Results on density of states near the Fermi level, surface energy, mean nearest-neighbour distance and work function for films that contain nitrogen

Calculations with VASP at the PBEsol level have now been completed for 9 films that contain nitrogen, and the table gives their density of states near the Fermi level, surface energy, mean nearest-neighbour distance and work function.

| crystal | crystal structure | film | DOS within 0.2 eV of the Fermi level (states/eV per atom) | surface energy (J/m²) | mean nearest-neighbour distance (Å) | work function (eV) |
|---|---|---|---|---|---|---|
| ZrHfCN(11-20) | R3m | 4.9 Å | 0.39 | 3.51 | 2.18 | 3.44 |
| Ti2CN(11-20) | R-3m | 9.0 Å | 0.43 | 3.50 | 2.05 | 3.72 |
| YSc2N3(10-10) | P-3m1 | 11.3 Å | 0.30 | 3.12 | 2.13 | 3.65 |
| TaNbN2(11-20) | P-6m2 | 8.9 Å | 0.38 | 2.87 | 2.10 | 4.05 |
| TaNb2CN2(001) | Immm | 9.4 Å | 0.55 | 1.99 | 2.12 | 3.48 |
| HfN(001) | rock salt | 13.6 Å | 0.27 | 1.71 | 2.20 | 2.34 |
| NbVN2(11-20) | P3m1 | 7.7 Å | 0.60 | 1.66 | 1.89 | 3.90 |
| ZrNb2CN2(001) | I4/mmm | 20.0 Å | 0.35 | 1.25 | 2.17 | 3.02 |
| BaN2(010) | C2/c | 4.4 Å | 0.55 | 0.71 | 1.71 | 1.76 |

The largest mean nearest-neighbour distance in the table belongs to HfN(001), at 2.20 Å, and the smallest to BaN2(010), at 1.71 Å. Looking across the table, density of states near the Fermi level tends to fall as mean nearest-neighbour distance rises, although the trend is not strict. For ZrHfCN(11-20) and YSc2N3(10-10), things go the other way: ZrHfCN(11-20) leads in mean nearest-neighbour distance with 2.18 Å against 2.13 Å, but its density of states near the Fermi level is higher, at 0.39 states/eV per atom compared with 0.30 states/eV per atom. Close in mean nearest-neighbour distance, at 2.13 Å and 2.12 Å, YSc2N3(10-10) and TaNb2CN2(001) still lie well apart in density of states near the Fermi level, with 0.30 states/eV per atom and 0.55 states/eV per atom.